Calculated defect formation energy and maximum shift of a host atom for selenium vacancies

Below are the defect formation energy and maximum shift of a host atom for 18 selenium vacancies. All values were calculated with PBEsol using GPAW.

| crystal | crystal structure | defect | defect formation energy (eV) | max. shift of a host atom (Å) |
|---|---|---|---|---|
| YSe | I4/mmm | Se vacancy, −2% biaxial strain in the (001) plane, cell of 31 atoms | -0.1 | 0.066 |
| PbBi2Se4 | – | Se vacancy (3-fold site), sheet, cell of 27 atoms | 1.6 | 0.094 |
| BiSb3Te2Se4 | – | Se vacancy (site 2 of 4), sheet, cell of 19 atoms | 1.4 | 0.114 |
| BiSb3Te3Se3 | – | Se vacancy (next to 2 Bi and 4 Sb), sheet, cell of 19 atoms | 1.9 | 0.210 |
| PdSe2 | Pa-3 | Se vacancy, cell of 23 atoms | 0.7 | 0.213 |
| Ge2Se3S | – | Se vacancy (site 3 of 3), sheet, cell of 35 atoms | 0.0 | 0.277 |
| GaInSeS | – | Se vacancy, sheet, cell of 35 atoms | 2.8 | 0.335 |
| GeAsSe | – | Se vacancy, sheet, cell of 23 atoms | 1.3 | 0.399 |
| TeSe5 | P1 | Se vacancy (site 1 of 5), cell of 29 atoms | 0.9 | 0.413 |
| LiAsSe2 | C2/m | Se vacancy (6-fold site), cell of 31 atoms | 1.1 | 0.418 |
| GaSe | – | Se vacancy, sheet, cell of 31 atoms | 2.2 | 0.437 |
| Cu3Se2 | P-42_1m | Se vacancy, cell of 29 atoms | 1.9 | 0.442 |
| Zn2SeS | R3m | Se vacancy, cell of 27 atoms | 3.1 | 0.615 |
| GaCuSe2 | I-42d | Se vacancy, cell of 31 atoms | 2.6 | 0.640 |
| AlGaCu2Se4 | I-4 | Se vacancy, cell of 31 atoms | 2.8 | 0.699 |
| Cd4TeSe3 | P-43m | Se vacancy, cell of 31 atoms | 2.6 | 0.734 |
| Al5Ga3Te4Se4 | – | Se vacancy (site 2 of 3), sheet, cell of 31 atoms | 3.3 | 1.107 |
| Zn2HgSeS2 | P3m1 | Se vacancy (next to 1 Hg and 3 Zn), cell of 35 atoms | 2.3 | 1.500 |

On the whole, the defect formation energy is higher where the maximum shift of a host atom is larger. Against this tendency, the Se vacancy in TeSe5 has a larger maximum shift of a host atom than the Se vacancy in BiSb3Te3Se3 (0.413 Å against 0.210 Å) and still a lower defect formation energy (0.9 eV against 1.9 eV). Compare the Se vacancy in Cu3Se2 and the Se vacancy in GaInSeS as well. The maximum shift of a host atom of the Se vacancy in Cu3Se2 (0.442 Å) is larger than that of the Se vacancy in GaInSeS (0.335 Å), while the defect formation energy of the Se vacancy in Cu3Se2 is lower, with 1.9 eV against 2.8 eV. Each defect is neutral, and its energy is counted for atoms exchanged with the pure elements.